# Table of band gaps for crystals that contain tin

The following 8 crystals that contain tin were calculated with r2SCAN. The program was VASP. The table shows their band gaps. The geometries were not relaxed with the same method. They had been relaxed with PBE in advance. The mean atomic mass is not a result of the calculations. It follows directly from the formula.

```
crystal	structure	mean atomic mass (u)	band gap (eV)
Ca2HfSnO6	I4/m	47	4.667
HfTi2SnO8	P3m1	43	4.273
ZrSi2SnO8	I-4m2	33	3.143
HfSn2Pb3O9	P4/mmm	79	2.240
AuSn3	Fm-3m	138	0.000
Ge5Sn3	Cm	90	0.000
CuAu3Sn4	P-3m1	141	0.000
Y2GaSn2As	Amm2	93	0.000
```

An inverse trend is visible. Crystals with a higher mean atomic mass mostly show a smaller band gap. Not every pair follows this. Ca2HfSnO6 has a mean atomic mass of 47 u, and ZrSi2SnO8 one of 33 u. The band gap of Ca2HfSnO6 is larger, however, at 4.667 eV compared with 3.143 eV. We may divide the table into two groups. The 4 crystals that contain oxygen have a mean band gap of 3.581 eV. The others have one of 0.000 eV.